A comparison of Young's modulus, elastic constant C44 and maximum zone-centre phonon frequency without LO shift among crystals that contain antimony

The table below lists the Young's modulus, elastic constant C44 and maximum zone-centre phonon frequency without LO shift of 19 crystals that contain antimony, all calculated with MACE-MPA-0+D3(BJ) in MACE.

```
crystal      structure  Young's modulus (GPa)  C44 (GPa)  max. phonon at Γ, no LO shift (cm⁻¹)
TlSbO2            P4mm                   31.0      13.63                                426.36
Al2Ga2InSb5        R3m                   60.5      19.70                                299.71
Ga4CdSb4S          R3m                   58.9      19.03                                305.30
LaIn2SbO6        P-3m1                  125.4      56.29                                588.39
AlGa4Sb5         I-4m2                   67.0      37.36                                304.66
BaHfSb2O8        P-3m1                   48.2      11.04                                899.58
BiSbI6              R3                   15.9       6.59                                159.03
In5SbAs4           R3m                   49.0      15.65                                220.03
In6SbAs5          P3m1                   49.8      15.88                                220.98
Si4BiSb3O14       R-3m                  226.1      82.41                                701.19
Al7Sb3As4          R3m                   76.4      25.84                                360.37
Ga2In2Sb3As        R3m                   56.4      18.57                                213.88
SbAsTeSe2          R3m                   45.9      25.57                                217.49
Bi3SbSe6          R-3m                   41.9      17.61                                194.72
In4Sb3P          P-43m                   46.6      25.93                                287.52
InSbTe2Se          R3m                   36.1      16.14                                181.74
ScGaIn2Sb4        P3m1                   28.6       5.42                                215.08
Sb4Te3S3           R3m                   48.3      23.54                                255.71
Li2NbSbO6          R-3                  230.0     106.35                                822.06
```

Of the crystals listed, BaHfSb2O8 has the highest maximum zone-centre phonon frequency without LO shift (899.58 cm⁻¹), while the lowest maximum zone-centre phonon frequency without LO shift belongs to BiSbI6 (159.03 cm⁻¹). Sorting the crystals by Young's modulus reveals a general tendency for the maximum zone-centre phonon frequency without LO shift to be higher where the Young's modulus is higher. Comparing Ga2In2Sb3As with TlSbO2 shows a departure from the tendency: Ga2In2Sb3As has the higher Young's modulus (56.4 GPa versus 31.0 GPa) but the lower maximum zone-centre phonon frequency without LO shift (213.88 cm⁻¹ versus 426.36 cm⁻¹). Although the Young's modulus of BaHfSb2O8 (48.2 GPa) is close to that of In5SbAs4 (49.0 GPa), the maximum zone-centre phonon frequency without LO shift is 899.58 cm⁻¹ for the one and 220.03 cm⁻¹ for the other.